Below are the lattice parameter a, formation energy and longitudinal speed of sound for 11 crystals of space group Cmmm that contain oxygen. I computed every value with SevenNet-l3i5 in SevenNet 0.13.0.

| crystal | a (Å) | formation energy (eV/atom) | longitudinal speed of sound (km/s) |
|---|---|---|---|
| IrRuO4 | 6.45 | −0.8974 | 6.258 |
| Zn2SeO | 8.26 | −0.9399 | 4.396 |
| In4TeSeO4 | 5.42 | −0.9726 | 3.579 |
| ZrTeO4 | 7.03 | −2.0256 | 6.556 |
| ZrGeO4 | 6.62 | −2.3845 | 7.831 |
| TaNbO4 | 7.04 | −2.5061 | 6.397 |
| HfGeO4 | 6.56 | −2.5152 | 6.748 |
| Sr4TiRuO8 | 5.56 | −2.5722 | 6.234 |
| ZrSiO4 | 6.48 | −2.7782 | 9.246 |
| Zr2TiSiO8 | 6.59 | −2.9487 | 8.718 |
| Zr2HfSiO8 | 6.69 | −3.0835 | 7.565 |

I get the lowest longitudinal speed of sound for In4TeSeO4 (3.579 km/s) and the highest longitudinal speed of sound for ZrSiO4 (9.246 km/s). On the whole the longitudinal speed of sound falls as the formation energy rises, with some exceptions.

Compare ZrTeO4 and Sr4TiRuO8. The formation energy of ZrTeO4 is higher (−2.0256 eV/atom against −2.5722 eV/atom), and still its longitudinal speed of sound is higher (6.556 km/s against 6.234 km/s). Taking only the 3 crystals that contain silicon, I get a mean longitudinal speed of sound of 8.510 km/s. The others give 6.000 km/s.